The formation energy, elastic constant C33 and maximum zone-centre phonon frequency without LO shift in this table belong to 11 crystals that contain oxygen and result from calculations with SevenNet-l3i5 in SevenNet 0.13.0.

```json
[
  {"crystal": "SrHfAl2O6", "structure": "P4/mmm", "formation energy (eV/atom)": -2.9076, "C33 (GPa)": 352.03, "max. phonon at Γ, no LO shift (cm⁻¹)": 932.21},
  {"crystal": "Mg2SiGeO6", "structure": "R3", "formation energy (eV/atom)": -2.4028, "C33 (GPa)": 306.31, "max. phonon at Γ, no LO shift (cm⁻¹)": 721.20},
  {"crystal": "Nb3SnPb2O9", "structure": "P4/mmm", "formation energy (eV/atom)": -1.8855, "C33 (GPa)": 303.59, "max. phonon at Γ, no LO shift (cm⁻¹)": 538.31},
  {"crystal": "HfO2", "structure": "P4_2/nmc", "formation energy (eV/atom)": -3.5005, "C33 (GPa)": 264.31, "max. phonon at Γ, no LO shift (cm⁻¹)": 670.73},
  {"crystal": "ZnCu2O3", "structure": "P-3m1", "formation energy (eV/atom)": -0.6711, "C33 (GPa)": 255.44, "max. phonon at Γ, no LO shift (cm⁻¹)": 442.29},
  {"crystal": "Zn4AlInO7", "structure": "P6_3/mmc", "formation energy (eV/atom)": -1.7632, "C33 (GPa)": 249.64, "max. phonon at Γ, no LO shift (cm⁻¹)": 628.19},
  {"crystal": "NaLaIrO4", "structure": "I4mm", "formation energy (eV/atom)": -1.8305, "C33 (GPa)": 228.73, "max. phonon at Γ, no LO shift (cm⁻¹)": 618.48},
  {"crystal": "CuSnO3", "structure": "R32", "formation energy (eV/atom)": -1.0679, "C33 (GPa)": 212.17, "max. phonon at Γ, no LO shift (cm⁻¹)": 572.18},
  {"crystal": "ScTaO4", "structure": "I-4m2", "formation energy (eV/atom)": -3.1829, "C33 (GPa)": 194.69, "max. phonon at Γ, no LO shift (cm⁻¹)": 657.69},
  {"crystal": "Sc2AlBiO6", "structure": "P-6m2", "formation energy (eV/atom)": -2.5356, "C33 (GPa)": 193.78, "max. phonon at Γ, no LO shift (cm⁻¹)": 824.00},
  {"crystal": "TiNbO4", "structure": "P-4m2", "formation energy (eV/atom)": -2.6171, "C33 (GPa)": 190.36, "max. phonon at Γ, no LO shift (cm⁻¹)": 568.30}
]
```

The elastic constant C33 goes up and down with no clear dependence on the maximum zone-centre phonon frequency without LO shift.